Computed formation energy, bulk modulus and Young's modulus of selected crystals that contain oxygen

The following formation energy, bulk modulus and Young's modulus of 12 crystals that contain oxygen come from calculations I ran in SevenNet with SevenNet-0.

```json
[
  {"crystal": "Hf2SiGeO8", "structure": "I-4", "formation energy (eV/atom)": -2.895, "bulk modulus (GPa)": 226, "Young's modulus (GPa)": 241},
  {"crystal": "MgTaO3", "structure": "cubic perovskite", "formation energy (eV/atom)": -2.234, "bulk modulus (GPa)": 198, "Young's modulus (GPa)": 93},
  {"crystal": "LuAlO3", "structure": "R3m", "formation energy (eV/atom)": -3.334, "bulk modulus (GPa)": 184, "Young's modulus (GPa)": 214},
  {"crystal": "MgZnAl3GaO8", "structure": "R3m", "formation energy (eV/atom)": -2.624, "bulk modulus (GPa)": 178, "Young's modulus (GPa)": 215},
  {"crystal": "Mg2Al3GaO8", "structure": "R-3m", "formation energy (eV/atom)": -2.801, "bulk modulus (GPa)": 175, "Young's modulus (GPa)": 215},
  {"crystal": "SrGe2PbO6", "structure": "P4/mmm", "formation energy (eV/atom)": -1.788, "bulk modulus (GPa)": 156, "Young's modulus (GPa)": 237},
  {"crystal": "Mg3Zn2O5", "structure": "C2/m", "formation energy (eV/atom)": -2.181, "bulk modulus (GPa)": 156, "Young's modulus (GPa)": 200},
  {"crystal": "CdSnO3", "structure": "R3c", "formation energy (eV/atom)": -1.446, "bulk modulus (GPa)": 148, "Young's modulus (GPa)": 165},
  {"crystal": "Ba3Ru2SnO9", "structure": "P-3m1", "formation energy (eV/atom)": -1.893, "bulk modulus (GPa)": 137, "Young's modulus (GPa)": 160},
  {"crystal": "ScAlInBiO6", "structure": "R3", "formation energy (eV/atom)": -2.217, "bulk modulus (GPa)": 118, "Young's modulus (GPa)": 136},
  {"crystal": "KNaGa2O4", "structure": "P1", "formation energy (eV/atom)": -1.753, "bulk modulus (GPa)": 114, "Young's modulus (GPa)": 128},
  {"crystal": "TiGeN2O", "structure": "P2_1", "formation energy (eV/atom)": -1.238, "bulk modulus (GPa)": 80, "Young's modulus (GPa)": 93}
]
```

On the whole, the bulk modulus falls as the formation energy rises, though not for every pair. SrGe2PbO6 goes against this. Its formation energy is higher than that of ScAlInBiO6 (-1.788 eV/atom against -2.217 eV/atom), yet its bulk modulus is higher (156 GPa against 118 GPa). Among the 4 entries that contain aluminium, the formation energy averages -2.744 eV/atom. The remaining crystals average -1.929 eV/atom. With formation energy values of -2.234 eV/atom and -2.217 eV/atom, MgTaO3 and ScAlInBiO6 are almost equal in this respect, yet their bulk modulus differs clearly: 198 GPa against 118 GPa.

The calculations do not establish that each of these crystals can be made, and some of them are purely hypothetical.